## Crystals of space group C2: effective hole mass, density and mean nearest-neighbour distance

Calculations with r2SCAN in VASP give the effective hole mass, density and mean nearest-neighbour distance shown here. The set holds 8 crystals of space group C2.

| crystal | hole mass (mₑ) | density (g/cm³) | mean nearest-neighbour distance (Å) |
|---|---|---|---|
| Mg2Cd3HgTe6 | 0.3 | 5.38 | 2.8171 |
| CuAg5As2S8 | 0.4 | 4.82 | 2.3119 |
| MgGe3O7 | 3.9 | 4.82 | 1.7783 |
| AlInCdTe2S2 | 0.4 | 4.59 | 2.4463 |
| In2Ag2Te3Se | 0.2 | 5.80 | 2.7026 |
| AlGaInSbAs2 | 0.1 | 5.02 | 2.5414 |
| K2Hg3Ge2S8 | 0.9 | 4.50 | 2.3920 |
| Al3GaOs2 | 0.2 | 10.60 | 2.5769 |

Compare the two ends. Al3GaOs2 shows the highest density, 10.60 g/cm³. K2Hg3Ge2S8 shows the lowest density, 4.50 g/cm³. As a rule, a larger effective hole mass goes with a lower density. Some crystals may not follow it. One exception is MgGe3O7 compared with AlInCdTe2S2. The effective hole mass of MgGe3O7 is larger (3.9 mₑ against 0.4 mₑ). Its density, 4.82 g/cm³, is still higher than the 4.59 g/cm³ of AlInCdTe2S2.